### Calculated band gap and density of crystals of space group Pmm2 that contain chlorine

The table lists the band gap and density of 11 crystals of space group Pmm2 that contain chlorine, calculated with PBE in GPAW.

| crystal | band gap (eV) | density (g/cm³) |
|---|---|---|
| CdHgPCl | 0.910 | 5.36 |
| Li2Ag2BrCl3 | 2.018 | 4.15 |
| TiHClO | 0.000 | 3.20 |
| Na2Ag2BrCl3 | 2.157 | 3.95 |
| SnHClO | 1.179 | 3.90 |
| GeHClO | 1.606 | 3.23 |
| ZrHClO | 0.000 | 4.18 |
| Cu2Ag2BrCl3 | 0.000 | 5.40 |
| Ag2Hg2BrCl3 | 0.000 | 6.11 |
| Cs2Pb2I3Cl3 | 1.861 | 4.29 |
| MgCuPCl | 0.000 | 2.80 |

The band gap does not follow the density in any clear way here. CdHgPCl and Cu2Ag2BrCl3 have almost the same density (5.36 g/cm³ and 5.40 g/cm³) but clearly different band gap (0.910 eV and 0.000 eV). Calculations with PBE typically give slightly larger volumes than measurement, and correspondingly slightly lower densities.